### Formation energy, density of states near the Fermi level and mean nearest-neighbour distance across a set of crystals that contain zirconium

The table below lists the formation energy, density of states near the Fermi level and mean nearest-neighbour distance of 11 crystals that contain zirconium. All values were calculated with PBE in VASP.

```
crystal	structure	formation energy (eV/atom)	DOS within 0.2 eV of the Fermi level (states/eV per atom)	mean nearest-neighbour distance (Å)
ZrPtAs2Cl2	P2/m	-0.4554	0.36	2.5103
ZrTaCoSi2	I-4m2	-0.4486	0.67	2.5075
ZrNi2	cubic Laves	-0.4210	1.05	2.6060
ZrGa2	Fddd	-0.3269	0.75	2.6537
BaSrZrRuO6	Pmmm	-2.5474	0.24	2.1940
ZrSi2	Cmcm	-0.6633	0.24	2.5839
Zr2Nb2WC5	R-3m	-0.5778	0.32	2.2558
SrZrGa4Pd4	P4mm	-0.6104	0.59	2.6263
Zr3C	P6_322	-0.4155	0.97	2.3045
Zr3TiN4	Pm-3m	-1.7100	0.40	2.2644
BaZrAl4Au4	P4mm	-0.5299	0.51	2.6928
```

When the crystals are compared, those with a higher formation energy usually also show a higher density of states near the Fermi level, though there may be exceptions. An exception is ZrPtAs2Cl2: its formation energy is higher than that of SrZrGa4Pd4 (-0.4554 eV/atom against -0.6104 eV/atom), yet its density of states near the Fermi level is lower (0.36 states/eV per atom against 0.59 states/eV per atom). Among these crystals, the formation energy is highest for ZrGa2 (-0.3269 eV/atom) and lowest for BaSrZrRuO6 (-2.5474 eV/atom). These results do not show whether each crystal can be produced in practice, and some of the structures exist only on paper.